This table gathers the surface energy and minimum direct gap of 18 films that contain strontium, all computed at the PBE level with GPAW 26.7.0.

```
crystal,crystal structure,film,surface energy (J/m²),minimum direct gap (eV)
BaSrF4(11-20),R-3m,6.5 Å,0.45,5.2
SrClF(100),P4/nmm,10.4 Å,0.44,5.1
SrF2(311),fluorite,8.8 Å,0.85,5.1
Sr2ClF3(11-20),R3m,6.3 Å,0.45,4.7
SrBr2(100),Pnma,5.8 Å,0.09,4.6
SrPbCl4(11-20),R-3m,7.5 Å,0.23,3.5
Sr2MgB2O6(100),C2/m,8.0 Å,0.83,3.2
Sr2HfTiO6(100),I4/m,11.3 Å,1.02,3.0
Sr2H3I(11-20),P-3m1,6.4 Å,0.40,2.7
SrO(001),rock salt,13.0 Å,0.51,2.4
SrS(110),rock salt,12.9 Å,0.81,2.2
Sr2ZnWO6(010),P2_1/c,11.4 Å,1.03,2.2
BaSrO2(110),P4/mmm,13.6 Å,0.33,2.0
SrMg2Bi2(11-20),P-3m1,4.8 Å,0.44,1.3
SrCuP(11-20),P6_3/mmc,8.3 Å,0.86,0.6
SrIn2As2(11-20),P6_3/mmc,4.3 Å,0.49,0.6
SrCuO2(001),Cmcm,4.0 Å,0.76,0.5
SrCaSi(100),Pnma,8.1 Å,0.63,0.2
```

The surface energy does not appear to follow the minimum direct gap in any recognisable way here. The minimum direct gap ranges from 0.2 eV for SrCaSi(100) to 5.2 eV for BaSrF4(11-20). For the 4 members of the table that contain fluorine, the mean minimum direct gap comes to 5.0 eV. The other crystals reach a mean of 2.1 eV.